# Minimum optical phonon frequency, density of states near the Fermi level and maximum zone-centre phonon frequency without LO shift across a set of crystals that contain tin

I ran PBE calculations in the unnamed code for 12 crystals that contain tin, and the table gives the resulting minimum optical phonon frequency, density of states near the Fermi level and maximum zone-centre phonon frequency without LO shift. I took the mean atomic mass directly from the formula, as it did not come out of the calculations.

| crystal | min. optical phonon at Γ (cm⁻¹) | DOS within 0.2 eV of the Fermi level (states/eV per atom) | max. phonon at Γ, no LO shift (cm⁻¹) | mean atomic mass (u) |
|---|---|---|---|---|
| MnSn2 (I4/mcm) | 87.84 | 0.564 | 211.41 | 97.5 |
| SnP3 (R-3m) | 71.14 | 0.236 | 390.64 | 52.9 |
| Ge3Sn (P-4m2) | 59.53 | 0.067 | 243.30 | 84.1 |
| SnPb (NiAs type) | 48.86 | 0.540 | 96.40 | 163.0 |
| Cu3AuSn4 (C2/m) | 47.41 | 0.335 | 205.26 | 107.8 |
| Ag5PdSn2 (Pmm2) | 47.37 | 0.292 | 155.34 | 110.4 |
| InAg2Sn (P-6m2) | 32.11 | 0.398 | 135.44 | 112.3 |
| CuSnPF (P4/mmm) | −43.98 | 0.154 | 365.71 | 58.1 |
| Cd2CuSnO4 (P4mm) | −54.32 | 0.145 | 521.19 | 58.9 |
| ZnSnPF (P4/mmm) | −55.88 | 0.378 | 349.36 | 58.5 |
| NiSnC (half-Heusler) | −176.88 | 0.458 | 236.87 | 63.1 |
| NbSn2BiO6 (P4/mmm) | −236.70 | 0.232 | 679.56 | 63.5 |

The density of states near the Fermi level and the maximum zone-centre phonon frequency without LO shift tended to move in opposite directions: where the density of states near the Fermi level was higher, the maximum zone-centre phonon frequency without LO shift was mostly lower. This did not hold for MnSn2 compared with InAg2Sn. With a higher density of states near the Fermi level of 0.564 states/eV per atom against 0.398 states/eV per atom, MnSn2 still had a higher maximum zone-centre phonon frequency without LO shift, 211.41 cm⁻¹ against 135.44 cm⁻¹. We read each negative value in the phonon frequencies as an imaginary frequency. Its presence meant the structure was unstable in the form we had.